For 14 crystals of space group Pm, the table gives the bulk modulus, mean nearest-neighbour distance and formation energy as obtained from PET-OMat-S+D3(BJ) calculations carried out with UPET 0.3.1. The mean atomic mass is simply obtained from the formula, whereas the other values come from the calculations.

```
crystal        bulk modulus (GPa)  mean nearest-neighbour distance (Å)  formation energy (eV/atom)  mean atomic mass (u)
Sb3As5Se12                  27.35                                2.539                      -0.150                    84
In4SbAsP2                   53.19                                2.601                      -0.104                    90
Sb4Te3Se3                   27.37                                2.775                      -0.167                   111
AlGaInSb3                   47.56                                2.686                      -0.046                    96
Al3InSbAsP2                 66.88                                2.430                      -0.279                    57
Mg3HgSeS3                   55.35                                2.469                      -1.123                    56
Bi4Sb4Te5SeS6               30.79                                2.831                      -0.247                   112
Nb3Al3N8                   135.15                                1.903                      -0.906                    34
W3MoTe2Se3S3                53.41                                2.491                      -0.583                   103
GaIn3Se4                    27.66                                2.590                      -0.495                    91
Cd4TeSe2S                   48.71                                2.619                      -0.522                    96
ScSb3Te5Se                  34.14                                2.877                      -0.437                   113
Zr2I3Br3                    15.12                                2.770                      -1.479                   100
Si5SnN8                    169.18                                1.752                      -0.949                    27
```

- On the whole, the bulk modulus is lower where the mean nearest-neighbour distance is larger.
- AlGaInSb3 and Sb3As5Se12 go against this trend. AlGaInSb3 has the larger mean nearest-neighbour distance of the two (2.686 Å against 2.539 Å), yet its bulk modulus, 47.56 GPa, is higher than that of Sb3As5Se12, 27.35 GPa.
- Taking the 8 crystals that contain selenium as one group and the rest as another, the mean bulk modulus comes to 38.10 GPa and 81.18 GPa.
- The highest bulk modulus in the table belongs to Si5SnN8 (169.18 GPa), the lowest to Zr2I3Br3 (15.12 GPa).